Formation energy, density of states near the Fermi level and volume per atom computed for crystals of space group P4/mmm

For 8 crystals of space group P4/mmm, the table reports formation energy, density of states near the Fermi level and volume per atom as obtained from calculations with r2SCAN. These calculations were carried out in the unnamed code. Mean atomic masses are fixed by the composition. They do not depend on the calculations.

```
crystal    mean atomic mass (u)  formation energy (eV/atom)  DOS within 0.2 eV of the Fermi level (states/eV per atom)  volume per atom (Å³)
Al2SnPbO6                 47.59                     −2.0323                                                        0.1                  10.4
Cs2AuAsI6                129.91                     −0.9280                                                        0.3                  40.5
VWGe4                     87.55                      0.0124                                                        0.4                  14.8
Zr3TiN4                   47.20                     −1.8966                                                        0.4                  11.5
InPt5Si                  159.76                     −0.6018                                                        0.4                  15.9
GaInTe2                  109.94                     −0.2898                                                        0.4                  28.0
Ta5W4Mo                  173.61                     −0.1209                                                        0.7                  16.7
VCoSi2                    41.51                     −0.2691                                                        0.7                  11.5
```

Cs2AuAsI6 shows the largest volume per atom in the table, with 40.5 Å³. Al2SnPbO6 lies at the other end, with 10.4 Å³. In most cases, a higher mean atomic mass goes with a larger volume per atom. One exception concerns InPt5Si and GaInTe2. Of the two, InPt5Si has the higher mean atomic mass, at 159.76 u compared with 109.94 u. Its volume per atom of 15.9 Å³ is nevertheless smaller than the 28.0 Å³ found for GaInTe2.